### Overview of the calculated refractive index and minimum direct gap of crystals that contain zinc

For 6 crystals that contain zinc, the refractive index and minimum direct gap were calculated with r2SCAN+D4 using the unnamed code, and the results are given in the table. The calculations were carried out on structures that had already been relaxed with r2SCAN.

```json
[
  {"crystal": "Mg5Zn2O7 (C2/m)", "long-wavelength refractive index": 1.85, "minimum direct gap (eV)": 4.476},
  {"crystal": "MgZnO2 (P3m1)", "long-wavelength refractive index": 1.93, "minimum direct gap (eV)": 3.002},
  {"crystal": "ZnS (R3m)", "long-wavelength refractive index": 2.32, "minimum direct gap (eV)": 2.762},
  {"crystal": "ZnS (P6_3mc)", "long-wavelength refractive index": 2.33, "minimum direct gap (eV)": 2.721},
  {"crystal": "MgZn4O5 (C2/m)", "long-wavelength refractive index": 2.08, "minimum direct gap (eV)": 2.412},
  {"crystal": "Zn2SeS (R3m)", "long-wavelength refractive index": 2.42, "minimum direct gap (eV)": 2.059}
]
```

In most cases, the minimum direct gap is smaller where the refractive index is higher. One deviation is seen for ZnS (R3m) compared with MgZn4O5: the refractive index is higher for ZnS (R3m) (2.32) than for MgZn4O5 (2.08), whereas the minimum direct gap of ZnS (R3m) (2.762 eV) is larger than that of MgZn4O5 (2.412 eV). The highest refractive index in the table is found for Zn2SeS (2.42), and the lowest refractive index for Mg5Zn2O7 (1.85). Averaged over the 3 crystals that contain sulfur, the refractive index is 2.36. For the other crystals, the average is 1.95.